Results for crystals that contain gold: mean nearest-neighbour distance, density and formation energy

The following table holds mean nearest-neighbour distance, density and formation energy of 14 crystals that contain gold, as computed with r2SCAN in VASP 6.6.1.

| crystal | mean nearest-neighbour distance (Å) | density (g/cm³) | formation energy (eV/atom) |
|---|---|---|---|
| InAu3 (Pmmn) | 2.9166 | 15.88 | −0.143 |
| Au3PdSn (P3m1) | 2.7351 | 13.79 | −0.109 |
| Au4IN (I-4m2) | 2.2387 | 12.88 | 0.551 |
| AuO (P2_1/c) | 2.0182 | 11.96 | −0.136 |
| CuAu2Sn3 (P-6m2) | 2.7155 | 10.47 | −0.098 |
| Au3SbO4 (P-43n) | 2.0926 | 10.43 | −0.214 |
| Cu2AuSn3 (P6_3/mmc) | 2.6283 | 9.41 | −0.057 |
| Co5AuSn6 (P-3m1) | 2.5207 | 9.26 | 0.027 |
| Au2P3 (C2/m) | 2.2620 | 8.44 | −0.173 |
| CsNaAu2 (P4/mmm) | 3.1550 | 7.79 | −0.293 |
| Mg2AuN (R3m) | 2.2966 | 7.55 | −0.708 |
| KAu3S2 (C2/m) | 2.4672 | 7.29 | −0.389 |
| Cs2YAuI6 (P4/mmm) | 3.1712 | 4.75 | −1.461 |
| K2InAuCl6 (Fm-3m) | 2.7704 | 3.58 | −1.424 |

Among these crystals, Au4IN shows the highest formation energy (0.551 eV/atom), while Cs2YAuI6 shows the lowest (−1.461 eV/atom). We see a general tendency for a higher density to go with a higher formation energy. Not every pair follows the pattern. For InAu3 and Co5AuSn6, the densities are 15.88 g/cm³ and 9.26 g/cm³, so InAu3 has the higher density, yet the formation energies are −0.143 eV/atom and 0.027 eV/atom, and the formation energy of InAu3 is the lower one.